MACE calculations with MACE-MPA-0 gave the Poisson's ratio and Debye temperature of the 17 crystals of space group Cm that contain nitrogen set out in the table.

```
crystal        Poisson's ratio  elastic Debye temperature (K)
Ta5VN3                  0.3345                          395.7
ZrTa3Nb2N3              0.3376                          401.3
TaNbN                   0.3409                          406.7
Ge4SN4O                 0.2465                          430.2
AlGaIn4N6               0.2868                          438.9
ScAlGa6In4N12           0.2915                          454.5
AlGaIn3N5               0.2963                          477.2
Ga6PN5                  0.2454                          491.7
TaVCN                   0.3392                          495.2
Al6SbN5                 0.2795                          517.4
Zr2HfMoN4               0.3121                          519.2
YSc2Al3N6               0.3599                          519.3
ZrNb2WN4                0.3223                          524.0
Y3Sc2AlN6               0.2865                          587.3
TaNb3N4                 0.3058                          600.2
Sc2AlN3                 0.3046                          610.5
B4PN3                   0.2654                         1094.0
```

- As far as this table goes, knowing the Poisson's ratio of a crystal tells one little about its Debye temperature.
- Of the crystals listed, YSc2Al3N6 has the highest Poisson's ratio, at 0.3599, whilst Ga6PN5 has the lowest, at 0.2454.
- The 5 crystals that contain tantalum have a mean Poisson's ratio of 0.3316, against 0.2914 for the others.